**Crystals of space group Imm2 compared by shear modulus and transverse speed of sound**

The 17 crystals of space group Imm2 in this table are compared by shear modulus and transverse speed of sound. The calculations used Stillinger-Weber and were run in LAMMPS 22 Jul 2025.

| crystal | shear modulus (GPa) | transverse speed of sound (km/s) |
|---|---|---|
| ZnCd2TeS2 | 32.9 | 2.526 |
| Cd4HgTe4Se | 19.7 | 1.767 |
| Zn7SeS6 | 25.9 | 2.466 |
| Cd5Te2Se2S | 26.1 | 2.146 |
| Zn3TeSe2 | 33.1 | 2.479 |
| CdHg2S3 | 29.3 | 2.086 |
| Cd3SeS2 | 37.8 | 2.705 |
| Zn7Se6S | 29.4 | 2.398 |
| Zn4CdTeSe4 | 28.0 | 2.263 |
| Zn3CdHgSe5 | 26.1 | 2.074 |
| CdHg2Te3 | 16.1 | 1.482 |
| Hg3SeS2 | 22.2 | 1.677 |
| Zn5Te4Se | 24.6 | 2.097 |
| ZnCd2Se3 | 30.2 | 2.319 |
| Cd4HgTe5 | 18.7 | 1.723 |
| ZnCd2Te3 | 19.9 | 1.851 |
| CdHg2Se3 | 22.5 | 1.740 |

The transverse speed of sound is highest for Cd3SeS2 (2.705 km/s) and lowest for CdHg2Te3 (1.482 km/s). As a rule, a higher shear modulus goes with a higher transverse speed of sound, though not in every case. Compare CdHg2S3 (shear modulus 29.3 GPa, transverse speed of sound 2.086 km/s) with Zn7SeS6 (shear modulus 25.9 GPa, transverse speed of sound 2.466 km/s). The shear modulus is higher for CdHg2S3, but the transverse speed of sound is lower, contrary to the tendency. The mean transverse speed of sound is 1.793 km/s for the 7 crystals that contain mercury and 2.325 km/s for all others. In the series CdHg2S3 2.086 km/s, CdHg2Se3 1.740 km/s, CdHg2Te3 1.482 km/s, one element is replaced at each step by the next element down its group, and the transverse speed of sound decreases every time.